**Computed maximum shift of a host atom and defect formation energy of point defects in crystals that contain tantalum**

The table lists the maximum shift of a host atom and defect formation energy of 7 point defects in crystals that contain tantalum, which we calculate with PET-OMat-S in UPET 0.3.1.

| crystal | crystal structure | defect | max. shift of a host atom (Å) | defect formation energy (eV) |
|---|---|---|---|---|
| Ti2TaAl11Ni2 | P4mm | Al vacancy (site 7 of 7), cell of 31 atoms | 0.167 | 0.374 |
| TiTaAl2 | C2/m | Ta-on-Al antisite (next to 4 Al, 4 Ta and 4 Ti), cell of 36 atoms | 0.040 | 0.758 |
| LiTa2AgO6 | R3 | Ag vacancy, cell of 39 atoms | 0.056 | −0.171 |
| Ta2F | Fmmm | F vacancy, cell of 35 atoms | 0.216 | 2.347 |
| Ta2CoNiSi2 | R3m | Co-on-Ni antisite, cell of 24 atoms | 0.019 | −0.864 |
| Na2TaNbO6 | C2 | Na vacancy (site 2 of 2), cell of 29 atoms | 0.505 | 3.746 |
| ZrTaCu | I4mm | Zr-on-Cu antisite, cell of 27 atoms | 0.106 | 1.132 |

The maximum shift of a host atom reaches its maximum for the Na vacancy in Na2TaNbO6 (0.505 Å) and its minimum for the Co-on-Ni antisite in Ta2CoNiSi2 (0.019 Å). Where the maximum shift of a host atom is larger, the defect formation energy is usually higher too. One exception involves the Al vacancy in Ti2TaAl11Ni2 and the Ta-on-Al antisite in TiTaAl2. The maximum shift of a host atom of the Al vacancy in Ti2TaAl11Ni2 is larger (0.167 Å against 0.040 Å), but its defect formation energy is lower (0.374 eV against 0.758 eV).

The study treats neutral defects only and takes the pure elements as the source and sink of exchanged atoms.